The transverse speed of sound, elastic constant C33 and shear modulus given here for 18 crystals that contain hafnium were obtained by calculation, with MACE-MPA-0 as the method and MACE 0.3.16 as the code.

<table>
<tr><th>crystal</th><th>structure</th><th>transverse speed of sound (km/s)</th><th>C33 (GPa)</th><th>shear modulus (GPa)</th></tr>
<tr><td>Hf2Ta3N5</td><td>R-3m</td><td>2.290</td><td>382.9</td><td>75.46</td></tr>
<tr><td>HfGeN2</td><td>P4/mmm</td><td>2.301</td><td>255.9</td><td>51.61</td></tr>
<tr><td>Hf5B4N</td><td>R-3m</td><td>2.916</td><td>308.3</td><td>97.37</td></tr>
<tr><td>Hf3Cr2N5</td><td>R-3m</td><td>2.980</td><td>360.6</td><td>101.42</td></tr>
<tr><td>Hf3NbN4</td><td>P4/mmm</td><td>3.124</td><td>518.9</td><td>120.27</td></tr>
<tr><td>HfTa3Al2C2</td><td>P3m1</td><td>3.142</td><td>285.9</td><td>109.82</td></tr>
<tr><td>LiYHf2O6</td><td>P4/mmm</td><td>3.147</td><td>344.6</td><td>67.10</td></tr>
<tr><td>Sr2HfTaO6</td><td>P4/mmm</td><td>3.211</td><td>324.9</td><td>78.34</td></tr>
<tr><td>ZrHf5N6</td><td>P-6m2</td><td>3.443</td><td>526.9</td><td>148.87</td></tr>
<tr><td>Ba2SrHf3O9</td><td>P4/mmm</td><td>3.513</td><td>310.0</td><td>97.21</td></tr>
<tr><td>Ba3ZrHf2O9</td><td>P4/mmm</td><td>3.546</td><td>295.8</td><td>92.83</td></tr>
<tr><td>MgSc2HfO6</td><td>R3</td><td>3.795</td><td>227.5</td><td>78.30</td></tr>
<tr><td>SrHfAl2O6</td><td>P4/mmm</td><td>3.999</td><td>349.9</td><td>107.36</td></tr>
<tr><td>HfTiN2</td><td>P-6m2</td><td>4.008</td><td>559.2</td><td>159.83</td></tr>
<tr><td>HfTi2N3</td><td>I4/mmm</td><td>4.126</td><td>419.2</td><td>142.63</td></tr>
<tr><td>Hf2TiC2N</td><td>I4mm</td><td>4.262</td><td>584.5</td><td>192.90</td></tr>
<tr><td>HfTaNbC3</td><td>I4mm</td><td>4.287</td><td>673.7</td><td>212.71</td></tr>
<tr><td>HfB2</td><td>P6/mmm</td><td>4.537</td><td>421.2</td><td>228.39</td></tr>
</table>

Across the table, crystals with a higher elastic constant C33 mostly have a higher shear modulus as well, although the link is not strict. The comparison between Hf2Ta3N5 and HfTa3Al2C2 departs from this pattern, since Hf2Ta3N5 has the higher elastic constant C33, 382.9 GPa against 285.9 GPa, while its shear modulus is lower, 75.46 GPa against 109.82 GPa. The comparison of LiYHf2O6 with Ba3ZrHf2O9 gives another exception. Although the elastic constant C33 of LiYHf2O6 is higher at 344.6 GPa, against 295.8 GPa for Ba3ZrHf2O9, its shear modulus of 67.10 GPa is lower than the 92.83 GPa found for Ba3ZrHf2O9.